Calculated values of net spin moments per atom for crystals that contain nickel

Calculations with rVV10 in VASP supply the net spin moments per atom of 10 crystals that contain nickel, and the table collects the results. It should be kept in mind that the geometries come from a prior relaxation with PBEsol. The column for mean atomic mass stands apart from the rest, because it is determined by the formula rather than obtained from the calculations.

```
crystal	structure	net moment per atom (μB)	mean atomic mass (u)
Al4CoNi2Ru	Pmmm	0.031	48
MnAl2Ni	P4/mmm	0.228	42
FeNi6Pt	Cmcm	0.841	75
Fe2Ni2Pt3Ir	Pmmm	1.152	126
MnCoNi2	C2/m	1.252	58
Fe2Co3Ni2Pt	Pmmm	1.449	75
Fe3Ni	Cu3Au type	1.477	57
FeNi	P4/mmm	1.539	57
Fe2CoNi	P4/mmm	1.916	57
Fe2CoNi	Heusler	1.924	57
```

The two ends of the table in net spin moment per atom are Fe2CoNi (Heusler), with 1.924 μB, and Al4CoNi2Ru, with 0.031 μB, the former having the largest net spin moment per atom and the latter the smallest net spin moment per atom. Knowing the net spin moment per atom of a crystal in this table tells us little about its mean atomic mass, since the two are not related in any evident way. If we separate out the 7 crystals that contain iron, their mean net spin moment per atom is 1.471 μB, while the others average 0.504 μB.